The following table gives calculated density, lattice parameter a and Debye temperature for 13 crystals with the cubic perovskite structure. The calculations used PET-MAD-S 1.6 and were carried out in UPET. The mean atomic mass is listed for reference only. It is taken from the formula and was not calculated.

| crystal | density (g/cm³) | a (Å) | mean atomic mass (u) | elastic Debye temperature (K) |
|---|---|---|---|---|
| SrTiO3 | 5.114 | 3.9060 | 37 | 684.1 |
| InWO3 | 9.187 | 3.9719 | 69 | 467.8 |
| BaMoO3 | 7.083 | 4.0400 | 56 | 499.3 |
| BaTaO3 | 8.914 | 4.0864 | 73 | 463.5 |
| SrHfO3 | 7.482 | 4.1155 | 63 | 516.6 |
| ZnTlF3 | 7.776 | 4.1169 | 65 | 281.8 |
| SrZrO3 | 5.295 | 4.1434 | 45 | 574.3 |
| BaZrO3 | 6.188 | 4.2023 | 55 | 537.1 |
| CsZnF3 | 5.666 | 4.2136 | 51 | 337.5 |
| CsCdF3 | 5.611 | 4.4726 | 60 | 277.9 |
| CsSrF3 | 4.264 | 4.7632 | 56 | 270.2 |
| RbHgCl3 | 4.403 | 5.2894 | 78 | 181.6 |
| KGeI3 | 3.993 | 5.8942 | 98 | 159.1 |

The Debye temperature spans a range from 159.1 K for KGeI3 up to 684.1 K for SrTiO3. Sorting by Debye temperature and by lattice parameter a gives broadly opposite orders, since crystals with a higher Debye temperature tend to have a smaller lattice parameter a. SrZrO3 and InWO3 go against this tendency. The Debye temperature of SrZrO3 (574.3 K) is higher than that of InWO3 (467.8 K), yet its lattice parameter a (4.1434 Å) is larger than the lattice parameter a of InWO3 (3.9719 Å). The 7 crystals that contain oxygen have a mean Debye temperature of 534.7 K. The others average 251.3 K.